### Crystals that contain iron and their mean nearest-neighbour distance, maximum atomic spin moment and density

Calculations with the unnamed plane-wave code at the PBEsol level furnish the mean nearest-neighbour distance, maximum atomic spin moment and density of the 18 crystals that contain iron collected in the following table. It should be borne in mind that the mean atomic mass follows from the formula rather than from the calculations.

| crystal | mean nearest-neighbour distance (Å) | max. spin moment of an atom (μB) | density (g/cm³) | mean atomic mass (u) |
|---|---|---|---|---|
| FeCoPt6 (I4/mmm) | 2.71 | 3.21 | 18.797 | 161 |
| Fe3Ni5Pt8 (Amm2) | 2.61 | 2.98 | 16.057 | 126 |
| FeRh2Te4 (P-1) | 2.61 | 1.45 | 8.903 | 110 |
| Mn3FeNi7Pt5 (P2) | 2.53 | 3.37 | 13.450 | 100 |
| Fe6AuPt (P4/mmm) | 2.60 | 2.66 | 11.970 | 91 |
| LaTbFe4 (F-43m) | 2.67 | 5.73 | 9.378 | 87 |
| FeGe2 (P4/mmm) | 2.46 | 0.17 | 7.893 | 67 |
| ZnFe2Ni3 (P4/mmm) | 2.48 | 2.61 | 8.878 | 59 |
| FeCo3Ni3 (R3m) | 2.44 | 2.24 | 9.234 | 58 |
| MnFe (CsCl type) | 2.40 | 1.68 | 8.632 | 55 |
| FeCu3S4 (P-43m) | 2.22 | 2.38 | 4.287 | 47 |
| Sr2FeCuSO3 (P4/nmm) | 2.18 | 3.28 | 5.444 | 47 |
| GdAl8Fe4 (I4/mmm) | 2.56 | 6.91 | 5.348 | 46 |
| MnFeP2 (Cm) | 2.22 | 0.60 | 6.539 | 43 |
| FeTeO4 (Cmmm) | 2.00 | 3.54 | 5.979 | 41 |
| MnFeF6 (R-3) | 1.88 | 3.63 | 3.408 | 28 |
| FeCO3 (R-3c) | 1.46 | 3.37 | 4.098 | 23 |
| MnFeC2O6 (R-3) | 1.46 | 4.10 | 3.962 | 23 |

With mean nearest-neighbour distances of 2.61 Å and 2.56 Å, Fe3Ni5Pt8 and GdAl8Fe4 are hardly distinguishable in this respect, yet the mean atomic mass is 126 u for the one and 46 u for the other. In most cases, the crystal with the larger mean nearest-neighbour distance of a given pair is also the one with the higher mean atomic mass. The tendency does not hold for GdAl8Fe4 and FeCo3Ni3. Although the mean nearest-neighbour distance of GdAl8Fe4 is larger (2.56 Å as against 2.44 Å), its mean atomic mass of 46 u is lower than the 58 u of FeCo3Ni3.